**Lattice parameter a and density for crystals with the Heusler structure that contain ruthenium**

We calculated the lattice parameter a and density of 10 crystals with the Heusler structure that contain ruthenium with PET-OMAD-S, using UPET 0.3.1, and the results are listed below. Unlike the other columns, the mean atomic mass is taken from the formula and not from the calculations.

| crystal | a (Å) | density (g/cm³) | mean atomic mass (u) |
|---|---|---|---|
| LiZn2Ru | 5.92 | 7.62 | 60 |
| Ga2RhRu | 5.97 | 10.72 | 86 |
| TiTaRu2 | 6.19 | 12.05 | 108 |
| TaAlRu2 | 6.12 | 11.88 | 103 |
| TiRu2Sn | 6.22 | 10.19 | 92 |
| LuRu2Sn | 6.46 | 12.24 | 124 |
| TiNbRu2 | 6.19 | 9.59 | 86 |
| TiVRu2 | 6.01 | 9.19 | 75 |
| LuTiRu2 | 6.33 | 11.15 | 106 |
| AlGaRu2 | 5.96 | 9.37 | 75 |

LuRu2Sn comes out on top in lattice parameter a, at 6.46 Å, while LiZn2Ru sits at the bottom with 5.92 Å. Crystals with a higher mean atomic mass tend to have a larger lattice parameter a as well, though not in every case. Not every pair follows this. For TiTaRu2 the mean atomic mass is 108 u and the lattice parameter a is 6.19 Å. For TiRu2Sn they are 92 u and 6.22 Å. So the higher mean atomic mass here comes with the smaller lattice parameter a.